# Sheets that contain selenium and their minimum direct gap, electron affinity and layer spacing

This table covers minimum direct gap, electron affinity and layer spacing for 7 sheets that contain selenium. The numbers come from calculations. They were run in SIESTA 5.4.2 with vdW-DF-cx.

| crystal | form | minimum direct gap (eV) | electron affinity (eV) | layer spacing (Å) |
|---|---|---|---|---|
| Bi2TeSe2 | turned 180°, Se over Te | 0.82 | 4.8 | 9.931 |
| MgIn2Se4 | 2 layers | 0.49 | 4.8 | 13.295 |
| GaInSe2 | 2 layers | 1.08 | 4.7 | 8.197 |
| InSe | 3 layers | 0.82 | 4.7 | 8.332 |
| GaSe | parallel, Se over Ga | 1.56 | 4.0 | 8.061 |
| MoTeSe | 4 layers | 1.24 | 3.7 | 6.685 |
| Ge2SeS | 3 layers | 1.11 | 3.7 | 5.360 |

The electron affinity tends to follow the layer spacing. Crystals whose layer spacing is larger mostly have an electron affinity that is larger. Group the crystals by whether they contain indium. The 3 that do average 9.941 Å in layer spacing. The others average 7.509 Å.